# Computed transverse speed of sound and shear modulus of crystals that contain oxygen

The table lists the transverse speed of sound and shear modulus of 12 crystals that contain oxygen. All values were calculated with SevenNet-0 in SevenNet 0.13.0.

```
crystal            transverse speed of sound (km/s)  shear modulus (GPa)
Si3GeN4O2 (P1)                                  4.9                78.46
BaSrZrTiO6 (Pmm2)                               3.6                70.61
ZnCdSi2O6 (C2/c)                                2.9                39.96
MgGe2O5 (Cmcm)                                  3.9                69.71
Nb2GaInO8 (P2)                                  3.0                53.74
BaCaSn2O6 (Fm-3m)                               3.7                81.23
LuYO3 (P3m1)                                    2.1                35.57
LuTaO4 (C2/m)                                   2.4                45.88
SiGeN2O (P2_1)                                  4.3                68.08
Ge3Se4O2 (P1)                                   1.7                12.23
VSbO4 (I-4m2)                                   3.1                47.32
ZrGeSn2O8 (Cmm2)                                3.8                89.13
```

The shear modulus is highest for ZrGeSn2O8 and lowest for Ge3Se4O2. The values are 89.13 GPa and 12.23 GPa. In most cases, the transverse speed of sound is higher where the shear modulus is higher. This is a tendency, not a rule. One exception is BaCaSn2O6. It has a higher shear modulus than SiGeN2O (81.23 GPa against 68.08 GPa), but its transverse speed of sound is lower (3.7 km/s against 4.3 km/s). This also happens for ZrGeSn2O8 and Si3GeN4O2. ZrGeSn2O8 has a higher shear modulus than Si3GeN4O2 (89.13 GPa vs. 78.46 GPa). Its transverse speed of sound is still lower than that of Si3GeN4O2 (3.8 km/s vs. 4.9 km/s).